We calculated the formation energy and effective hole mass of 17 crystals of space group C2 with PBEsol, using VASP 6.6.1. The table collects the results.

```
crystal	formation energy (eV/atom)	hole mass (mₑ)
LaLuTa2O8	-3.3028	2.02
YHf2InO7	-3.0873	2.78
NaLi3Al4O8	-2.7321	2.66
Y4N3F3	-2.5433	2.31
Sc6AlGaN8	-1.7008	0.45
Ta3NbN4	-1.3352	0.17
CsRbSnI3Br3	-1.2341	0.86
Al2Ga2P3Cl3	-0.5833	0.54
Zn6Te4SeS	-0.4817	0.22
Pb2P2S7	-0.3727	1.12
PdPtAs4	-0.3118	0.75
Al2GaIn2As5	-0.3101	0.11
Cu5Ag3O4	-0.3049	0.43
Al3In4As7	-0.2910	0.10
Ga3InB2P6	-0.2430	0.29
Ge3SnSe8	-0.2313	0.39
Si5Ge6Sn	0.0338	0.12
```

Crystals with a larger effective hole mass mostly have a lower formation energy. Compare PdPtAs4 and Ta3NbN4. The effective hole mass of PdPtAs4 is larger, 0.75 mₑ against 0.17 mₑ, but its formation energy is higher: −0.3118 eV/atom against −1.3352 eV/atom.